Table of work function and density of states near the Fermi level for films with (001) faces that contain phosphorus

The table lists the calculated work function and density of states near the Fermi level of 9 films with (001) faces that contain phosphorus, obtained with PBE in CP2K 2026.2. The calculations use structures previously relaxed with PBEsol.

```
crystal,crystal structure,film,work function (eV),DOS within 0.2 eV of the Fermi level (states/eV per atom)
ZrVP(001),Pnma,11.7 Å,3.892,0.743
CoWP(001),Pnma,13.4 Å,4.345,0.671
LuNi4P2(001),P4_2/mnm,8.9 Å,4.197,0.737
MoP4(001),C2/c,8.1 Å,4.832,0.363
Co2P(001),Pnma,13.1 Å,4.694,1.207
Co4BP3(001),–,"11 Å, B at the surface",4.788,0.536
CoP(001),–,"11 Å, P at the surface",5.015,0.412
TaP4(001),C2/c,5.5 Å,5.117,0.330
Co4AsP3(001),–,"11 Å, As at the surface",4.736,0.460
```

The crystals with a higher density of states near the Fermi level mostly have a smaller work function. Against this tendency, Co2P(001) has a higher density of states near the Fermi level than LuNi4P2(001) (1.207 states/eV per atom and 0.737 states/eV per atom) and still a larger work function (4.694 eV and 4.197 eV). The density of states near the Fermi level is highest for Co2P(001) (1.207 states/eV per atom) and lowest for TaP4(001) (0.330 states/eV per atom).